Debye temperature, volume per atom, density and Young's modulus of crystals that contain copper: calculated values

Below are calculated values of Debye temperature, volume per atom, density and Young's modulus for 7 crystals that contain copper. All calculations used r2SCAN in the unnamed code.

| crystal | elastic Debye temperature (K) | volume per atom (Å³) | density (g/cm³) | Young's modulus (GPa) |
|---|---|---|---|---|
| CdCu2SnTe4 (Aem2) | 176.8 | 30.426 | 5.93 | 43 |
| Ga2CuAgTeSe3 (P1) | 233.2 | 24.654 | 5.69 | 62 |
| Cu2Se (Pn-3m) | 40.0 | 23.123 | 4.93 | 2 |
| Cu2AgRu (P3m1) | 319.9 | 13.592 | 10.26 | 145 |
| AlCuIrRu (P4mm) | 413.6 | 13.090 | 12.17 | 273 |
| GaNiCu (P3m1) | 331.8 | 12.245 | 8.68 | 123 |
| AlNiCu (P3m1) | 430.6 | 12.021 | 6.87 | 159 |

The extremes of Debye temperature are 430.6 K for AlNiCu and 40.0 K for Cu2Se. As a rule, the Young's modulus is higher for the crystals whose Debye temperature is higher. The tendency does not hold for GaNiCu and Cu2AgRu. Although GaNiCu has the higher Debye temperature, 331.8 K against 319.9 K, its Young's modulus of 123 GPa is lower than the 145 GPa of Cu2AgRu.